We ran GFN1-xTB calculations in tblite for 13 crystals of two elements. The table gives the resulting transverse speed of sound, elastic constant C33 and minimum optical phonon frequency for each of them.

| crystal | structure | transverse speed of sound (km/s) | C33 (GPa) | min. optical phonon at Γ (cm⁻¹) |
|---|---|---|---|---|
| Si3Sn7 | R3m | 2.0 | 101.0 | 25 |
| Si5Sn3 | P-4m2 | 2.6 | 102.0 | 23 |
| Ge5Sn7 | P3m1 | 1.5 | 104.5 | 18 |
| Ge15Pb | P3m1 | 2.2 | 114.7 | 21 |
| Si3Sn | P-4m2 | 3.1 | 116.9 | 73 |
| Si7Sn | P-4m2 | 3.7 | 122.3 | 60 |
| Si7Sn | I-42m | 3.8 | 125.1 | 84 |
| Si3Sn | R-3m | 3.1 | 132.2 | 52 |
| AlAs | wurtzite | 2.7 | 134.2 | 38 |
| AlP | wurtzite | 4.1 | 138.9 | 94 |
| Si9Sn | R3m | 3.8 | 155.5 | 42 |
| Ge3C | R3m | 2.4 | 197.4 | 63 |
| SiC | P-6m2 | 6.5 | 447.4 | 195 |

SiC stands out with the highest transverse speed of sound in the table (6.5 km/s), and Ge5Sn7 has the lowest transverse speed of sound (1.5 km/s). The minimum optical phonon frequency and the transverse speed of sound follow each other fairly well. A higher minimum optical phonon frequency usually means a higher transverse speed of sound. Compare Si3Sn (P-4m2) with Si9Sn: the minimum optical phonon frequency is higher for Si3Sn (P-4m2) (73 cm⁻¹ against 42 cm⁻¹), while the transverse speed of sound is lower (3.1 km/s against 3.8 km/s). The mean transverse speed of sound is 2.0 km/s among the 3 crystals that contain germanium and 3.5 km/s among the rest.